We ran PBE in VASP on 7 crystals that contain tantalum. What came out is the volume per atom and density you see in the table. Everything is calculated except the mean atomic mass. That one you read off the formula.

```
crystal             volume per atom (Å³)  mean atomic mass (u)  density (g/cm³)
TaCd3 (Cu3Au type)                  19.9                129.55             10.8
Sc3Ta (P6_3/mmc)                    22.1                 78.95              5.9
HfTa2N4 (P-3m1)                     13.0                 85.20             10.9
Rb3TaP2 (P6/mmm)                    27.8                 83.22              5.0
K3TaO3 (P-1)                        23.0                 49.46              3.6
KTaP2 (P-3m1)                       22.0                 70.50              5.3
TaCl2F (Cmmm)                       18.6                 67.71              6.0
```

The volume per atom runs from 13.0 Å³ for HfTa2N4 up to 27.8 Å³ for Rb3TaP2. Put the density next to the volume per atom. Mostly, when one goes up, the other goes down. The trend isn't perfect. Compare TaCd3 with TaCl2F. Density: 10.8 g/cm³ and 6.0 g/cm³. Volume per atom: 19.9 Å³ and 18.6 Å³. So TaCd3 has the higher density, but its volume per atom is larger. Why is TaCd3 denser than TaCl2F? Its volume per atom is larger, after all. The answer is mass. The mean atomic mass of TaCd3 is 129.55 u, against 67.71 u for TaCl2F. Density is mean atomic mass over volume per atom. So the heavier atoms win. Compare TaCd3 and HfTa2N4. The density is almost the same, 10.8 g/cm³ and 10.9 g/cm³. The volume per atom isn't: 19.9 Å³ against 13.0 Å³.